# Density of states at the Fermi level and mean nearest-neighbour distance of crystals with the bcc structure

The table lists the density of states at the Fermi level and mean nearest-neighbour distance of 9 crystals with the bcc structure, calculated with PBE in CP2K.

```
crystal  DOS at the Fermi level (states/eV per atom)  mean nearest-neighbour distance (Å)
Ni                                               1.4                                 2.42
Fe                                               1.0                                 2.46
Ru                                               2.1                                 2.65
Pt                                               1.0                                 2.74
Mo                                               0.6                                 2.74
Ti                                               2.2                                 2.82
Au                                               0.3                                 2.86
Ta                                               1.3                                 2.87
Nb                                               1.6                                 2.87
```

Au and Ta had nearly the same mean nearest-neighbour distance (2.86 Å and 2.87 Å), but their density of states at the Fermi level differed clearly (0.3 states/eV per atom against 1.3 states/eV per atom). Comparing mean nearest-neighbour distance with density of states at the Fermi level for these crystals gave no clear tendency in either direction.